**Point defects in crystals that contain oxygen: maximum gap near the Fermi level and change in volume per atom**

For 10 point defects in crystals that contain oxygen, the table gives maximum gap near the Fermi level and change in volume per atom. Everything in it was computed with LDA in SIESTA.

| crystal | crystal structure | defect | max. gap near the Fermi level (eV) | change in volume (%) |
|---|---|---|---|---|
| BaSrZr2O6 | Imm2 | 8.33% F | 3.6 | 0.86 |
| Al3InO6 | R3 | 8.33% N | 2.4 | 1.17 |
| NaCaBO3 | C2/c | 16.7% Cl | 2.0 | 24.99 |
| TiO2 | rutile | 12.5% In, +1.2% biaxial strain in the (001) plane | 1.9 | 2.09 |
| MgWO4 | P2/c | Se-doped, cell of 24 atoms | 1.8 | 9.43 |
| HfSnO4 | Pmn2_1 | Bi-doped, cell of 24 atoms | 1.7 | 3.22 |
| MgZnO2 | Pmma | 12.5% Al, +2% biaxial strain in the (100) plane | 1.5 | 0.09 |
| LiNbO3 | R3c | Cu-doped, cell of 40 atoms | 1.4 | 0.68 |
| Ba2AlSbO6 | Fm-3m | Cd-doped, cell of 40 atoms | 1.3 | 4.43 |
| NaRhO2 | R-3m | 14.3% Ca | 1.2 | 1.08 |

BaSrZr2O6 with 8.33% F has the largest maximum gap near the Fermi level in the table (3.6 eV), and NaRhO2 with 14.3% Ca has the smallest maximum gap near the Fermi level (1.2 eV). The maximum gap near the Fermi level and the change in volume per atom don't appear to be related in any obvious way here.